Density and mean nearest-neighbour distance for a set of elemental crystals

Using VASP 6.6.1 with OFR2, I obtained density and mean nearest-neighbour distance for 13 elemental crystals. These are listed in the table.

| crystal | structure | density (g/cm³) | mean nearest-neighbour distance (Å) |
|---|---|---|---|
| Ir | hcp | 22.5 | 2.711 |
| Au | bcc | 19.0 | 2.819 |
| In | bcc | 7.3 | 3.232 |
| Ru | hcp | 12.5 | 2.634 |
| Ag | bcc | 10.6 | 2.800 |
| Co | fcc | 9.4 | 2.449 |
| Nb | Fd-3m | 8.4 | 2.847 |
| Ta | Fd-3m | 16.4 | 2.845 |
| Pt | fcc | 21.4 | 2.776 |
| W | bcc | 19.4 | 2.736 |
| Ge | diamond | 5.3 | 2.447 |
| Mo | bcc | 10.3 | 2.718 |
| Nb | bcc | 8.7 | 2.842 |

- In this table, knowing the mean nearest-neighbour distance of a crystal tells me little about its density.
- The largest value of mean nearest-neighbour distance in this set, 3.232 Å, is that of In. The smallest, 2.447 Å, is that of Ge.
- The mean nearest-neighbour distance hardly separates Au from Nb (bcc) (2.819 Å against 2.842 Å). The density, however, does: 19.0 g/cm³ for Au, 8.7 g/cm³ for Nb (bcc).